### Point defects in crystals that contain tellurium: computed change in volume per atom and maximum gap near the Fermi level

The table lists change in volume per atom and maximum gap near the Fermi level for 20 point defects in crystals that contain tellurium, calculated at the r2SCAN level with the unnamed code.

```
crystal        crystal structure                      defect  change in volume (%)  max. gap near the Fermi level (eV)
CdHg2Te3                      C2  Cu-doped, cell of 24 atoms                  −3.4                                 0.8
Zn5CdTeSe5                    Cm                      20% Cu                  −2.0                                 1.3
GeTe                         R3m                    6.25% Fe                  −1.3                                 0.4
ZnCd2Te3                    Imm2  Ag-doped, cell of 30 atoms                  −0.9                                 1.2
BaYAgTe3                    Cmcm  Sr-doped, cell of 36 atoms                  −0.8                                 1.1
MgTe                         R3m  As-doped, cell of 42 atoms                  −0.8                                 2.5
Bi2TeO2                   I4/mmm                      25% Sb                  −0.7                                 0.2
Sn2Pb4Te5Se                 P3m1  Ge-doped, cell of 36 atoms                  −0.4                                 0.8
Ga2CuAgTe2Se2                 C2                      10% Zn                  −0.3                                 0.6
SrZrTeO6                    P312  Hf-doped, cell of 54 atoms                  −0.1                                 3.4
MnCd3Te4                    Pmm2  Bi-doped, cell of 32 atoms                   0.3                                 0.9
Sr5TeSe4                    I4/m  As-doped, cell of 40 atoms                   0.3                                 1.6
ZnCdTeSe                      Cm                    8.33% Al                   0.9                                 0.7
Zn4Cd2Te3S3                   Cm  In-doped, cell of 36 atoms                   0.9                                 1.0
MgZn6Te7                     R3m  Al-doped, cell of 42 atoms                   1.0                                 1.6
ZnTe                 zinc blende                    6.25% Cd                   1.3                                 1.7
NbAu3Te4                   P-43m  Mg-doped, cell of 32 atoms                   1.4                                 0.8
AgInTe2                    I-42d   I-doped, cell of 32 atoms                   1.7                                 0.5
Mg2ZnCd2HgTe6                 C2  Bi-doped, cell of 36 atoms                   2.2                                 1.1
Sb4Te4SeS                     P1   I-doped, cell of 30 atoms                   2.7                                 0.8
```

The maximum gap near the Fermi level of Hf-doped SrZrTeO6, 3.4 eV, is the largest maximum gap near the Fermi level listed, while that of Bi2TeO2 with 25% Sb, 0.2 eV, is the smallest maximum gap near the Fermi level. Sorting by maximum gap near the Fermi level does not bring the changes in volume per atom into any clear order.